### Calculated values of shear modulus and formation energy for crystals that contain aluminium

The shear modulus and formation energy of 10 crystals that contain aluminium are listed in the table below. All values were calculated with MACE-MPA-0 in MACE.

| crystal | shear modulus (GPa) | formation energy (eV/atom) |
|---|---|---|
| AlIn2BSbAs3 (Cm) | 18.8 | 0.061 |
| Al8Cu3Ag (C222) | 30.7 | −0.088 |
| Al3Co (Imm2) | 33.1 | −0.237 |
| AlGaInP3 (Pm) | 40.0 | −0.413 |
| Ti2AlGa (P4/mmm) | 71.1 | −0.452 |
| Al2Ga4P3N3 (Cm) | 42.8 | −0.466 |
| ErAl2 (cubic Laves) | 59.5 | −0.513 |
| Ti2AlN3 (P6_3mc) | 66.1 | −1.389 |
| AlGa2Au3O6 (C2/m) | 53.6 | −1.514 |
| MgAl3GaCdO8 (R3m) | 71.5 | −2.629 |

Across the table, a higher formation energy mostly coincides with a lower shear modulus. An exception to this tendency is provided by Ti2AlGa and AlGa2Au3O6: Ti2AlGa has the higher formation energy of the two (−0.452 eV/atom against −1.514 eV/atom), yet its shear modulus (71.1 GPa) is higher than that of AlGa2Au3O6 (53.6 GPa). The highest shear modulus in the table is found for MgAl3GaCdO8 (71.5 GPa), and the lowest shear modulus for AlIn2BSbAs3 (18.8 GPa).